## Substitution energy and change in volume per atom across a set of point defects in crystals that contain magnesium

For 13 point defects in crystals that contain magnesium we list here the substitution energy and change in volume per atom, which were obtained from calculations with PET-OMat-S, carried out in UPET 0.3.1.

| crystal | crystal structure | defect | substitution energy (eV) | change in volume (%) |
|---|---|---|---|---|
| Mg2ZrO4 | Imma | Ti-doped, cell of 28 atoms | 0.8 | -2.311 |
| MgZnTe2 | P3m1 | P-doped, cell of 36 atoms | 0.9 | -1.612 |
| Mg2Zn2Te3Se | Pm | P-doped, +2% biaxial strain in the (001) plane, cell of 32 atoms | 1.1 | -1.223 |
| MgFeB4 | P6/mmm | Li-doped, cell of 24 atoms | 0.0 | -0.979 |
| MgPd2Pt5 | I4/mmm | Ag-doped, cell of 32 atoms | 0.3 | 0.461 |
| MgPd5P | P4/mmm | Cd-doped, cell of 28 atoms | 1.0 | 0.737 |
| Ba2MgAs2 | Cmc2_1 | Cs-doped, cell of 30 atoms | 2.2 | 0.890 |
| MgPbSeS | R3m | Cl-doped, cell of 28 atoms | -0.4 | 1.085 |
| Mg2PCl | R3m | S-doped, +1.2% biaxial strain in the (0001) plane, cell of 28 atoms | 0.5 | 1.171 |
| MgZnGeSnO6 | R3 | In-doped, cell of 40 atoms | 0.5 | 1.240 |
| MgSiO3 | R32 | Ga-doped, cell of 40 atoms | 3.2 | 2.638 |
| Mg2AsH | P4/mmm | Te-doped, cell of 32 atoms | 0.4 | 2.991 |
| MgF2 | rutile | Ag-doped, +1.5% biaxial strain in the (001) plane, cell of 24 atoms | 7.6 | 3.231 |

As far as this set of crystals is concerned, the change in volume per atom gives no clear indication of the substitution energy. The highest substitution energy in the table belongs to Ag-doped MgF2 and the lowest to Cl-doped MgPbSeS, the two values being 7.6 eV and -0.4 eV.

The energies of the defects, all of them neutral, are stated for atoms exchanged with the pure elements.